The table lists the work function, surface energy and density of states near the Fermi level of 14 films with (010) faces. We calculate all values with LDA in SIESTA.

```
crystal        crystal structure    film  work function (eV)  surface energy (J/m²)  DOS within 0.2 eV of the Fermi level (states/eV per atom)
Li2RuSb2(010)               Cmcm  14.0 Å                3.91                    0.2                                                      0.411
ZnNiS4(010)               P2_1/c  11.4 Å                4.94                    0.6                                                      0.459
PdBiSb(010)                  P-1  10.9 Å                4.48                    0.6                                                      0.456
TiVO4(010)                  Cmmm   6.4 Å                5.32                    0.7                                                      0.331
Cu2AgSn(010)              P2_1/m   6.5 Å                4.71                    1.3                                                      0.313
NiPdSi2(010)              Pmn2_1  10.9 Å                4.84                    2.2                                                      0.320
NiPtSiGe(010)             Pmc2_1  11.8 Å                4.89                    2.2                                                      0.474
Hf4ZnSn(010)                C2/m   5.4 Å                3.55                    2.3                                                      1.115
ZrNiSi2(010)              Pmn2_1   5.7 Å                3.18                    2.5                                                      0.580
NiPtSi2(010)              Pmc2_1   5.7 Å                4.92                    2.6                                                      0.580
Pd3Ir(010)                P2_1/m   3.9 Å                5.42                    2.6                                                      1.549
FeCoNi(010)                 Imm2   5.2 Å                4.70                    3.4                                                      1.313
TaV2W3(010)                 Cmmm   4.4 Å                4.59                    3.4                                                      1.214
VNi2(010)                   Immm   7.0 Å                4.49                    3.7                                                      1.224
```

The density of states near the Fermi level and the surface energy mostly rise together: a higher density of states near the Fermi level usually comes with a higher surface energy. The trend breaks for ZnNiS4(010) and NiPdSi2(010). Although the density of states near the Fermi level of ZnNiS4(010) is higher (0.459 states/eV per atom, compared with 0.320 states/eV per atom for NiPdSi2(010)), the surface energy of ZnNiS4(010) is lower (0.6 J/m², compared with 2.2 J/m²).

The same happens with Li2RuSb2(010) and Cu2AgSn(010). Li2RuSb2(010) has the higher density of states near the Fermi level, at 0.411 states/eV per atom compared with 0.313 states/eV per atom for Cu2AgSn(010), but its surface energy is lower, at 0.2 J/m² against 1.3 J/m². Pd3Ir(010) has the highest density of states near the Fermi level in the table (1.549 states/eV per atom), and Cu2AgSn(010) has the lowest density of states near the Fermi level (0.313 states/eV per atom).